Oxygen vacancies: defect formation energy and maximum gap near the Fermi level

Below, 10 oxygen vacancies are listed together with their defect formation energy and maximum gap near the Fermi level. All values were computed in VASP with PBE.

| crystal | crystal structure | defect | defect formation energy (eV) | max. gap near the Fermi level (eV) |
|---|---|---|---|---|
| CaPtO3 | Cmcm | O vacancy (4-fold site), cell of 29 atoms | 2.7 | 0.208 |
| MnZnO2 | P1 | O vacancy (site 3 of 4), cell of 31 atoms | 3.5 | 0.770 |
| Ba2TiPbO6 | Fm-3m | O vacancy, cell of 29 atoms | 2.1 | 0.801 |
| Zr2HfTiSi4O16 | C2 | O vacancy (site 3 of 8), cell of 23 atoms | 5.5 | 1.099 |
| GeSnO4 | I4_1md | O vacancy (next to 1 Ge and 2 Sn), cell of 35 atoms | 3.7 | 1.114 |
| MgZn3O4 | Cm | O vacancy (site 4 of 8), cell of 31 atoms | 4.3 | 1.241 |
| ScTaO4 | C2/c | O vacancy (4-fold site), cell of 23 atoms | 5.6 | 2.356 |
| Si2GeSnO8 | Cmmm | O vacancy (next to 1 Ge and 2 Si), cell of 23 atoms | 4.0 | 2.563 |
| LiYO2 | P2_1/c | O vacancy (4-fold site), cell of 31 atoms | 6.5 | 2.565 |
| LaScTa2O8 | Cm | O vacancy (site 1 of 8), cell of 23 atoms | 5.8 | 2.625 |

The defect formation energy ranges from 2.1 eV for the O vacancy in Ba2TiPbO6 to 6.5 eV for the O vacancy in LiYO2. A higher defect formation energy is, for most entries, accompanied by a larger maximum gap near the Fermi level.

Compared with the O vacancy in Si2GeSnO8, the O vacancy in Zr2HfTiSi4O16 combines a higher defect formation energy (5.5 eV versus 4.0 eV) with a smaller maximum gap near the Fermi level (1.099 eV versus 2.563 eV), contrary to the tendency stated above. The O vacancy in Zr2HfTiSi4O16 and the O vacancy in ScTaO4 have nearly the same defect formation energy (5.5 eV and 5.6 eV) but clearly different maximum gaps near the Fermi level (1.099 eV and 2.356 eV).

Only neutral defects are treated, and their energies assume that atoms are exchanged with the pure elements.